# Minimum direct gap, electron affinity and ionisation energy of films with (11-20) faces

Each row of the table is one of 9 films with (11-20) faces. The columns hold minimum direct gap, electron affinity and ionisation energy. These were obtained from calculations with LDA in CP2K. PBE was used for an earlier relaxation of the crystal structures.

| crystal | crystal structure | film | minimum direct gap (eV) | electron affinity (eV) | ionisation energy (eV) |
|---|---|---|---|---|---|
| SiGe(11-20) | P3m1 | 4.0 Å, H-capped | 2.082 | 2.8 | 4.90 |
| ScAlO3(11-20) | R3c | 5.1 Å | 3.731 | 3.1 | 6.79 |
| ZnCd2Hg2Te5(11-20) | R3m | 4.6 Å | 1.778 | 3.7 | 5.49 |
| ScGaO3(11-20) | R-3 | 7.8 Å | 2.917 | 4.0 | 6.94 |
| GaInAs2(11-20) | P3m1 | 8.4 Å | 1.046 | 4.2 | 5.21 |
| MgCdSe2(11-20) | P3m1 | 8.6 Å | 1.901 | 4.3 | 6.20 |
| AlGaPN(11-20) | P3m1 | 5.2 Å | 1.524 | 4.4 | 5.54 |
| Zn2Hg2TeSe2S(11-20) | R3m | 6.4 Å | 1.117 | 4.5 | 5.65 |
| Cd4HgS5(11-20) | R3m | 8.4 Å | 1.287 | 4.8 | 6.04 |

For Cd4HgS5(11-20), the electron affinity is 4.8 eV. No other crystal in the table reaches this value. At the other end, SiGe(11-20) has the smallest electron affinity, 2.8 eV. The data show an inverse tendency. A larger electron affinity generally comes with a smaller minimum direct gap. Compare AlGaPN(11-20) with GaInAs2(11-20). The electron affinity is 4.4 eV for AlGaPN(11-20) and 4.2 eV for GaInAs2(11-20), so it is larger for AlGaPN(11-20). The minimum direct gap is 1.524 eV for AlGaPN(11-20) and 1.046 eV for GaInAs2(11-20), which is larger for AlGaPN(11-20).